The entries in the table are the Drude plasma energy and basal-plane product of resistivity and mean free path of 8 crystals of space group P4/mmm, computed with WC in FLEUR. The atomic positions and cell shapes had already been relaxed with PBE before the present calculations.

| crystal | Drude plasma energy (eV) | basal-plane product of resistivity and mean free path (×10⁻¹⁶ Ω m²) |
|---|---|---|
| IrRu | 9.74 | 3.926 |
| CoTc | 7.04 | 4.428 |
| NiTc | 7.11 | 4.554 |
| NiMo | 6.71 | 4.923 |
| NbMo | 8.15 | 6.290 |
| CuAu | 7.97 | 8.452 |
| AuPd | 6.19 | 8.668 |
| AgAu | 8.30 | 8.983 |

The Drude plasma energy does not follow the basal-plane product of resistivity and mean free path in any recognisable way here. The 3 crystals that contain gold have a mean basal-plane product of resistivity and mean free path of 8.701 ×10⁻¹⁶ Ω m², compared with 4.824 ×10⁻¹⁶ Ω m² for the rest.